The table lists the minimum direct gap and effective electron mass of 17 crystals of space group P3m1, calculated with PBE in PySCF. The structures used here come from an earlier relaxation with PBEsol.

| crystal | minimum direct gap (eV) | electron mass (mₑ) |
|---|---|---|
| InAlSb2 | 0.4 | 0.1 |
| Al3SbAsP | 0.7 | 0.3 |
| InBN2 | 0.9 | 0.2 |
| AlBSbP | 1.3 | 0.3 |
| Y3Al2InN6 | 1.4 | 0.3 |
| YGaInN3 | 1.4 | 0.1 |
| YScAlN3 | 1.5 | 0.3 |
| ScInN2 | 1.5 | 0.2 |
| YAlInN3 | 2.0 | 0.4 |
| Al6As5P | 2.0 | 0.4 |
| YScInN3 | 2.0 | 0.5 |
| ScAlGaN3 | 2.1 | 0.5 |
| ScAlInN3 | 2.3 | 0.5 |
| YAlO3 | 3.1 | 0.4 |
| ScAl2GaN4 | 3.1 | 0.9 |
| LaScO3 | 3.8 | 1.0 |
| LuYO3 | 4.4 | 0.8 |

Of the crystals in the table, LuYO3 has the largest minimum direct gap (4.4 eV) and InAlSb2 has the smallest minimum direct gap (0.4 eV). Crystals with a larger effective electron mass tend to have a larger minimum direct gap as well, though not without exception. Not every pair follows the tendency. Al3SbAsP has the larger effective electron mass (0.3 mₑ, compared with 0.1 mₑ for YGaInN3), yet its minimum direct gap is smaller (0.7 eV, compared with 1.4 eV). Likewise, the tendency does not hold for AlBSbP and ScInN2. AlBSbP has the larger effective electron mass of the two (0.3 mₑ, while ScInN2 has 0.2 mₑ), and yet its minimum direct gap (1.3 eV) is smaller than that of ScInN2 (1.5 eV). A mean minimum direct gap of 3.8 eV is found for the 3 crystals that contain oxygen, against 1.6 eV for the remaining ones.